### Crystals of space group R3m that contain sulfur: effective hole mass and minimum direct gap

This brief covers 10 crystals of space group R3m that contain sulfur. The effective hole mass and minimum direct gap in the table come from my r2SCAN calculations in VASP 6.6.1. Before these calculations, all structures were relaxed with PBE+D3(BJ).

| crystal | hole mass (mₑ) | minimum direct gap (eV) |
|---|---|---|
| Bi2TeSeS | 0.14 | 0.38 |
| SbAsTe2S | 0.23 | 0.40 |
| InSb3S6 | 0.56 | 0.58 |
| Bi3SbS6 | 0.35 | 0.66 |
| Ga4TeSe2S | 0.28 | 0.95 |
| Ga4Se3S | 0.31 | 1.38 |
| WMoS4 | 0.63 | 1.68 |
| MoSeS | 0.73 | 1.77 |
| MoS2 | 0.65 | 1.89 |
| WSeS | 0.68 | 1.94 |

As a rule, the effective hole mass is larger where the minimum direct gap is larger, with some exceptions. I note an exception in Ga4TeSe2S and InSb3S6. The minimum direct gap is 0.95 eV for Ga4TeSe2S and 0.58 eV for InSb3S6, and the effective hole mass is 0.28 mₑ and 0.56 mₑ, so the effective hole mass of Ga4TeSe2S is smaller. I find the largest effective hole mass for MoSeS (0.73 mₑ) and the smallest for Bi2TeSeS (0.14 mₑ). Mean effective hole mass: 0.22 mₑ for the 3 crystals that contain tellurium, 0.56 mₑ for all others.